For this report I calculated the distance to the site's neighbours and change in volume per atom of 7 point defects in crystals that contain cadmium with PBE, using the unnamed code, and the results are collected in the table.

```
crystal,crystal structure,defect,mean distance to neighbours (Å),change in volume (%)
Zn3CdO4,P3m1,4.17% Al,1.8281,-0.4
Zn2CdSe3,P3m1,"Cu-doped, cell of 36 atoms",2.4149,-2.1
Cd5Se2S3,Cm,25% Bi,2.8633,2.7
Zn3Cd3Se2S4,P3m1,"As-doped, cell of 36 atoms",2.5438,0.7
ZnCdTe2,P3m1,"Al-doped, cell of 36 atoms",2.7518,1.0
MnCd2S3,P3m1,"Cl-doped, cell of 24 atoms",2.7351,1.1
ZnCdO2,Pmm2,"25% In, +1% biaxial strain in the (100) plane",2.1476,0.6
```

I found the largest change in volume per atom for Cd5Se2S3 with 25% Bi, at 2.7 %, while the smallest belongs to Cu-doped Zn2CdSe3, at −2.1 %. As far as I can see, the change in volume per atom tends to be larger where the distance to the site's neighbours is larger, with some exceptions. An example that breaks the pattern is Cu-doped Zn2CdSe3 compared with Zn3CdO4 with 4.17% Al. Its distance to the site's neighbours (2.4149 Å) is larger than that of Zn3CdO4 with 4.17% Al (1.8281 Å), and still its change in volume per atom (−2.1 %) is smaller than the −0.4 % of Zn3CdO4 with 4.17% Al. The 3 crystals that contain sulfur have a mean change in volume per atom of 1.5 %, while the others have a mean of −0.2 %.